The table lists the volume per atom and formation energy of 9 crystals of 5 elements, calculated with PET-OMat-S in UPET.

```
crystal               volume per atom (Å³)  formation energy (eV/atom)
ZrHfNbNiSi4 (Pm)                      15.7                      −0.552
YScGaInN4 (P2/m)                      12.5                      −0.795
ZnCdCu4Sn2S8 (P-42m)                  21.0                      −0.441
AlGa2InSb3As (Cm)                     29.9                      −0.162
Al4Ga2Sb3As2P (Pm)                    26.3                      −0.256
CoNi4Pt2RuSi8 (Cm)                    13.2                      −0.535
Si3GeSnPbN8 (Pm)                      12.9                      −0.250
Sr2CaMgCu4As4 (C2/m)                  20.6                      −0.675
CaLiMg3B3N6 (R-3m)                    10.9                      −0.930
```

In general, the volume per atom is larger where the formation energy is higher. The tendency fails for Si3GeSnPbN8 and Sr2CaMgCu4As4. Although Si3GeSnPbN8 has the higher formation energy, −0.250 eV/atom against −0.675 eV/atom, its volume per atom of 12.9 Å³ is smaller than the 20.6 Å³ of Sr2CaMgCu4As4.

In this set, CaLiMg3B3N6 has the smallest volume per atom, 10.9 Å³, and AlGa2InSb3As the largest, 29.9 Å³. A mean volume per atom of 25.6 Å³ is found for the 3 crystals that contain arsenic, against 14.4 Å³ for the remaining ones.